**Comparison of crystals of four elements by band gaps**

We calculated the band gaps of 14 crystals of four elements with HSE06 in VASP 6.6.1 and list the results below. All structures were first relaxed with PBEsol and then used for these calculations. The column of mean atomic mass is fixed by the composition and does not depend on the calculations.

```
crystal,structure,band gap (eV),mean atomic mass (u)
Ba2NbSbTe6,P-3m1,0.0,125
HgPbTeSe,P3m1,0.4,154
Al2Ga2Sb3P,P-4m2,1.1,74
ScAl2InSb4,Pmm2,1.4,88
Li4Zn4AsP3,P-43m,1.6,38
Li2TaNbS6,R3,1.7,48
YGa2InN4,P-42m,2.0,50
LiY3Te2S3,P-62m,2.4,69
HfTiSn2O8,P-1,3.8,49
Sr2NiTeO6,C2/m,3.9,46
K3NaCr2O8,P-3m1,4.4,27
ZrHfSi2O8,Imm2,4.8,38
SrCaZr2O6,P4/mmm,4.9,41
Lu2VAsO8,I-4m2,5.0,50
```

The smallest band gap, 0.0 eV, belongs to Ba2NbSbTe6, and the largest, 5.0 eV, to Lu2VAsO8. Crystals with a larger band gap tend to have a lower mean atomic mass. One departure from this trend concerns Lu2VAsO8 and Li4Zn4AsP3. Although the band gap of Lu2VAsO8 is larger (5.0 eV versus 1.6 eV), its mean atomic mass is higher (50 u versus 38 u).